### Table of volume per atom and formation energy: crystals of two elements

The table below lists the volume per atom and formation energy of 14 crystals of two elements, all calculated with PBEsol in the unnamed plane-wave code.

| crystal | volume per atom (Å³) | formation energy (eV/atom) |
|---|---|---|
| SnSe (zinc blende) | 36.83 | -0.12 |
| PbS2 (I4/mcm) | 22.92 | -0.35 |
| RuTe2 (Pa-3) | 21.61 | -0.36 |
| Ag2S (P4_32_12) | 19.17 | -0.04 |
| ZnP4 (P2_1/c) | 17.75 | -0.11 |
| Nb7W (Im-3m) | 17.20 | -0.01 |
| PdGe (NiAs type) | 16.56 | -0.40 |
| Al4Ag3 (I4/mmm) | 16.25 | -0.04 |
| SnC (P3m1) | 15.93 | 0.75 |
| Pt3Ge (I4/mcm) | 15.03 | -0.34 |
| Pt5Mo (P-62m) | 15.00 | -0.19 |
| MnGa (P4/mmm) | 12.76 | 0.02 |
| TiFe (CsCl type) | 12.40 | -0.48 |
| TaC (P-62m) | 11.89 | -0.15 |

Of all entries, SnC shows the highest formation energy (0.75 eV/atom). At the other end stands TiFe, with -0.48 eV/atom. In this set of crystals, the formation energy shows no clear dependence on the volume per atom.